The minimum direct gaps shown here for 8 crystals of four elements come from PBE+rVV10L calculations run in VASP 6.6.1. All geometries were relaxed with PBE+D3(BJ) first, and the values here were calculated on those. The mean atomic mass is taken from the formula rather than from the calculations.

| crystal | structure | mean atomic mass (u) | minimum direct gap (eV) |
|---|---|---|---|
| LaBiS2O | P4/nmm | 85.6 | 0.88 |
| Mo4Te3Se2S3 | Pm | 85.1 | 0.90 |
| VReTeS3 | Pmn2_1 | 76.8 | 0.74 |
| WMo3Se3S5 | Pm | 72.4 | 1.24 |
| LiYI2F2 | R3m | 64.6 | 1.58 |
| ZrSnSeS3 | P3m1 | 64.2 | 1.27 |
| HfTi2GeO8 | Pmm2 | 39.6 | 2.27 |
| NaBH4O4 | P2_1/c | 10.2 | 4.99 |

On the whole, a larger minimum direct gap goes along with a lower mean atomic mass in this table. LaBiS2O doesn't follow this tendency: its minimum direct gap is larger than that of VReTeS3 (0.88 eV against 0.74 eV), yet its mean atomic mass is higher (85.6 u against 76.8 u). The minimum direct gap ranges from 0.74 eV for VReTeS3 up to 4.99 eV for NaBH4O4.